VASP calculations with r2SCAN0 provided the maximum atomic spin moment and band gap of the 9 crystals that contain manganese in the table. These calculations used structures relaxed in advance with PBEsol.

| crystal | max. spin moment of an atom (μB) | band gap (eV) |
|---|---|---|
| RbMnF3 (cubic perovskite) | 4.644 | 6.79 |
| LiMnPO4 (P-42_1m) | 4.597 | 5.90 |
| LiMnPO4 (I-4) | 4.589 | 6.03 |
| LiMnPO4 (P-42c) | 4.582 | 5.57 |
| MnZnCd2Te4 (Cm) | 4.529 | 2.67 |
| MnCdTe2 (Cm) | 4.502 | 3.24 |
| MnSe (Cmc2_1) | 4.464 | 4.63 |
| MnO (Cmc2_1) | 4.463 | 3.14 |
| MnHgS2 (Cm) | 4.457 | 2.69 |

In general, the maximum atomic spin moment is larger where the band gap is larger. MnSe departs from this tendency: its band gap is larger than that of MnZnCd2Te4 (4.63 eV against 2.67 eV), yet its maximum atomic spin moment is smaller (4.464 μB against 4.529 μB).